### Computed values of mean nearest-neighbour distance and maximum zone-centre phonon frequency without LO shift for crystals of space group Immm that contain sulfur

The table below lists the mean nearest-neighbour distance and maximum zone-centre phonon frequency without LO shift of 12 crystals of space group Immm that contain sulfur, all of which I calculated with MACE-MPA-0 in MACE 0.3.16.

| crystal | mean nearest-neighbour distance (Å) | max. phonon at Γ, no LO shift (cm⁻¹) |
|---|---|---|
| BaS2 | 2.494 | 451 |
| CaS2 | 2.384 | 445 |
| SrS2 | 2.443 | 440 |
| ZrTiGe2S8 | 2.388 | 360 |
| Ge5SeS4 | 2.724 | 237 |
| Cd5SeS4 | 2.741 | 234 |
| HgPb2S3 | 2.841 | 215 |
| Ge2PbS3 | 2.724 | 209 |
| CdPb2Se2S | 2.879 | 195 |
| Ge3SeS2 | 2.732 | 194 |
| GePb2Se2S | 2.900 | 194 |
| Pb3SeS2 | 3.015 | 194 |

In general I found that a larger mean nearest-neighbour distance goes together with a lower maximum zone-centre phonon frequency without LO shift, but not in every case. For BaS2 and ZrTiGe2S8, the relation is reversed. The mean nearest-neighbour distance of BaS2 is larger (2.494 Å against 2.388 Å), but its maximum zone-centre phonon frequency without LO shift is higher (451 cm⁻¹ against 360 cm⁻¹).